Table of maximum gap near the Fermi level and distance to the site's neighbours for aluminium-doped crystals

For 11 aluminium-doped crystals, the maximum gap near the Fermi level and distance to the site's neighbours were calculated with PBE. The program used was VASP. The table below shows the results.

| crystal | crystal structure | defect | max. gap near the Fermi level (eV) | mean distance to neighbours (Å) |
|---|---|---|---|---|
| Zn5SeS4 | R3m | Al-doped, cell of 30 atoms | 1.475 | 2.35 |
| Cu2ZnSnS4 | I-42m | Al-doped, cell of 32 atoms | 0.303 | 2.29 |
| InBP2 | P-4m2 | Al-doped, cell of 32 atoms | 0.382 | 2.42 |
| BSb | – | Al-doped, sheet, cell of 32 atoms | 0.726 | 2.60 |
| Ge2SnN4 | Cc | Al-doped, cell of 28 atoms | 0.738 | 1.92 |
| CdSe | wurtzite | Al-doped, cell of 36 atoms | 0.526 | 2.47 |
| Cd5Te4S | R3m | Al-doped, cell of 30 atoms | 0.284 | 2.68 |
| SnS2 | Fd-3m | Al-doped, cell of 24 atoms | 1.061 | 2.46 |
| Li4GeS3O | Cmc2_1 | Al-doped, cell of 36 atoms | 1.872 | 1.78 |
| SiGeSnN4 | Pm | Al-doped, cell of 28 atoms | 1.896 | 1.84 |
| Si3GeO8 | Cmmm | Al-doped, cell of 24 atoms | 3.548 | 1.89 |

When the crystals are compared by maximum gap near the Fermi level, those with a larger maximum gap near the Fermi level mostly have a smaller distance to the site's neighbours. Al-doped BSb and Al-doped Cu2ZnSnS4 do not follow this tendency. Al-doped BSb has the larger maximum gap near the Fermi level (0.726 eV against 0.303 eV), but its distance to the site's neighbours is larger (2.60 Å against 2.29 Å).